Films that contain aluminium: surface energy and mean nearest-neighbour distance

We calculate the surface energy and mean nearest-neighbour distance of 15 films that contain aluminium with MACE-MPA-0, using MACE, and collect the results in the table below.

```
crystal,crystal structure,film,surface energy (J/m²),mean nearest-neighbour distance (Å)
BaAl4(100),I4/mmm,6.8 Å,0.730,2.851
AlGa4As4P(100),I-4m2,6.0 Å,0.615,2.422
Al4SbAs2P(11-20),R3m,4.1 Å,0.552,2.416
AlCo(110),CsCl type,10.1 Å,2.105,2.436
Al3NiRu2(010),Cmmm,12.3 Å,2.132,2.537
AlGa2As3(100),Imm2,4.1 Å,0.568,2.441
Al2Ga(001),C2/c,4.6 Å,0.595,2.868
AlGaAu(110),P4mm,10.8 Å,0.584,2.618
YScAlN3(11-20),P3m1,4.7 Å,2.120,2.049
TaNbAl2Fe4(11-20),R-3m,8.4 Å,2.155,2.513
Al3AsP2(11-20),P3m1,9.8 Å,0.766,2.355
AlSb(110),zinc blende,11.0 Å,0.538,2.660
AlIn2Sb3(11-20),P3m1,6.8 Å,0.408,2.752
TiAlBi2O6(11-20),R-3,8.3 Å,0.528,1.963
AlCuTe2(11-20),P3m1,6.4 Å,0.175,2.594
```

TaNbAl2Fe4(11-20) shows the highest surface energy in the table, at 2.155 J/m², while AlCuTe2(11-20) has the lowest, at 0.175 J/m². We find no clear link between surface energy and mean nearest-neighbour distance in these data. The surface energy of YScAlN3(11-20) (2.120 J/m²) is close to that of TaNbAl2Fe4(11-20) (2.155 J/m²), while their mean nearest-neighbour distances differ clearly: 2.049 Å against 2.513 Å.